The table lists the elastic constant C44 and maximum zone-centre phonon frequency without LO shift of 20 crystals of four elements, calculated with MACE-MPA-0+D3(BJ) in MACE.

```
crystal      structure  C44 (GPa)  max. phonon at Γ, no LO shift (cm⁻¹)
Lu2GaInSe6       P-6m2         24                                 249.9
ScInCdO4           R3m         20                                 556.8
Mg2AlAgSe4       I-42m         22                                 347.9
Y2GaInO6         P-6m2         85                                 700.5
KLaHf2O6        P4/mmm         78                                 787.1
Ga3B2SbAs4         R3m         24                                 481.5
Li2TaPO6           R-3        149                                 878.2
Zr4BiSb3O14       R-3m         75                                 740.5
InCdSbS            R3m         13                                 268.6
GaInTeSe         P-3m1          8                                 250.7
Sb3AsTe5S          R3m         27                                 218.7
MgZnFeH6         F-43m         62                                1930.4
La2TiBiO6           R3         37                                 633.3
MgZnCdO3          P3m1         21                                 587.5
CaHfAl2O6       P4/mmm        128                                 841.9
NbCu3Te3Se         R3m         22                                 286.6
MgHf2ZnO6           R3         48                                 640.4
In5SbAs2P2         R3m         17                                 318.0
Cd2SiSnO6           R3         27                                 669.1
AlGaIn2Se6       P-6m2         26                                 335.6
```

Li2TaPO6 has the highest elastic constant C44, at 149 GPa. GaInTeSe has the lowest, at 8 GPa. There is a general tendency for the elastic constant C44 to be higher in crystals where the maximum zone-centre phonon frequency without LO shift is higher. ScInCdO4 and Sb3AsTe5S break the pattern. ScInCdO4 has the higher maximum zone-centre phonon frequency without LO shift, 556.8 cm⁻¹ to 218.7 cm⁻¹, but its elastic constant C44 is lower, 20 GPa to 27 GPa. MgZnCdO3 and AlGaIn2Se6 also go against the trend: MgZnCdO3 has the higher maximum zone-centre phonon frequency without LO shift (587.5 cm⁻¹ against 335.6 cm⁻¹), yet its elastic constant C44 is lower than that of AlGaIn2Se6 (21 GPa against 26 GPa). Crystals that contain hafnium (3 of them) average 85 GPa in elastic constant C44, compared with 39 GPa for the remaining entries.